Below you'll find 15 point defects in crystals that contain sulfur with their distance to the site's neighbours and change in volume per atom. These are calculated values. The method was MACE-MPA-0+D3(BJ), run in MACE 0.3.16.

```
crystal      crystal structure                      defect  mean distance to neighbours (Å)  change in volume (%)
Zr2Hf2Se5S3               P3m1                      20% Cl                           2.6490                -1.479
ZrTiSeS3                  P3m1   P-doped, cell of 24 atoms                           2.4040                -0.554
ZrHfTi2S8                 P2/m                    6.25% As                           2.6582                -0.517
Mo4Te3S5                  P3m1   V-doped, cell of 48 atoms                           2.6514                -0.266
GaIn3Se2S2                P3m1  Br-doped, cell of 32 atoms                           2.6646                -0.074
GaInS3                     R32  Zn-doped, cell of 30 atoms                           2.5239                -0.019
Al4TeSeS2                 P3m1  Ge-doped, cell of 32 atoms                           2.4803                 0.050
Mo4Se5S3                    Cm  Ta-doped, cell of 24 atoms                           2.5285                 0.281
Al4Te2SeS                 P3m1  Ge-doped, cell of 32 atoms                           2.5023                 0.487
Zn2CdTeS2                 P3m1  Sb-doped, cell of 36 atoms                           2.6461                 1.275
WMo3S8                    Pmm2  Re-doped, cell of 24 atoms                           2.3872                 1.547
Mo2SeS3                 Pmn2_1                    12.5% Sb                           2.6060                 2.210
SiSnS4                   P-4m2  Br-doped, cell of 24 atoms                           2.4539                 2.507
KYS2                      R-3m                      25% As                           2.9156                 2.789
GaInSeS                   P3m1                      25% Sb                           2.6829                 2.839
```

I see no clear relation between distance to the site's neighbours and change in volume per atom in this table. The distance to the site's neighbours ranges from 2.3872 Å for Re-doped WMo3S8 to 2.9156 Å for KYS2 with 25% As. ZrHfTi2S8 with 6.25% As has a distance to the site's neighbours of 2.6582 Å and Sb-doped Zn2CdTeS2 one of 2.6461 Å, nearly the same. The change in volume per atom is -0.517 % for ZrHfTi2S8 with 6.25% As but 1.275 % for Sb-doped Zn2CdTeS2.